Calculations with r2SCAN, run in VASP, gave the formation energy and mean nearest-neighbour distance of 9 crystals that contain aluminium, which are listed in the table.

| crystal | structure | formation energy (eV/atom) | mean nearest-neighbour distance (Å) |
|---|---|---|---|
| Al2Ni2Cu3Ag3 | Pm | 0.101 | 2.5521 |
| Al2GaIn3Sb4As2 | C2 | 0.028 | 2.7512 |
| AlCuIr | half-Heusler | -0.014 | 2.4468 |
| Al3Sb2As | Cmcm | -0.076 | 2.7023 |
| AlIn5Sb4As2 | Pm | -0.285 | 2.6764 |
| Ti2AlW2C3 | P3m1 | -0.501 | 2.2107 |
| Al7Ni5Pt2 | P2/m | -0.780 | 2.4947 |
| Sc3Al2GaN6 | Cm | -1.537 | 1.9494 |
| BaAl2PbO6 | P4/mmm | -2.419 | 2.0452 |

Crystals with a higher formation energy mostly had a larger mean nearest-neighbour distance as well. Against this tendency, Al2Ni2Cu3Ag3 had a higher formation energy than Al3Sb2As (0.101 eV/atom against -0.076 eV/atom) but a mean nearest-neighbour distance that was smaller (2.5521 Å against 2.7023 Å). AlCuIr and AlIn5Sb4As2 were a further exception: AlCuIr had the higher formation energy of the two (-0.014 eV/atom against -0.285 eV/atom), yet its mean nearest-neighbour distance was smaller than that of AlIn5Sb4As2 (2.4468 Å against 2.6764 Å). Averaged over the 3 crystals that contain arsenic, the formation energy was -0.111 eV/atom. For the other crystals, the mean was -0.858 eV/atom. In this set, the formation energy was highest for Al2Ni2Cu3Ag3, with 0.101 eV/atom, and lowest for BaAl2PbO6, with -2.419 eV/atom.